**Crystals that contain tin and their volume per atom and band gap**

Unnamed-code calculations with PBE+D3(BJ) supplied the volume per atom and band gap of the 10 crystals that contain tin tabulated below. Mean atomic masses in the table come directly from the formulas, not from the calculations.

| crystal | volume per atom (Å³) | mean atomic mass (u) | band gap (eV) |
|---|---|---|---|
| SnTe5 (Cmcm) | 31.86 | 126.1 | 0.000 |
| GeSn2Se6 (P-31m) | 24.65 | 87.1 | 0.177 |
| Sn3Se4S2 (P-3m1) | 24.54 | 81.8 | 0.602 |
| WSnTe2S2 (Cm) | 23.49 | 103.6 | 0.000 |
| ZrHfSn2S8 (Pm) | 22.34 | 63.6 | 0.836 |
| PtSnS4 (P3m1) | 20.55 | 73.7 | 0.704 |
| ReSnSeS3 (P3m1) | 20.25 | 80.0 | 0.000 |
| ZrNb2SnS8 (P3m1) | 20.22 | 54.4 | 0.000 |
| ZnSn3O4 (I4mm) | 17.08 | 60.7 | 1.292 |
| ZnCuSn2O4 (P4/nmm) | 14.58 | 53.8 | 0.000 |

The mean atomic mass gives little guide to the band gap here.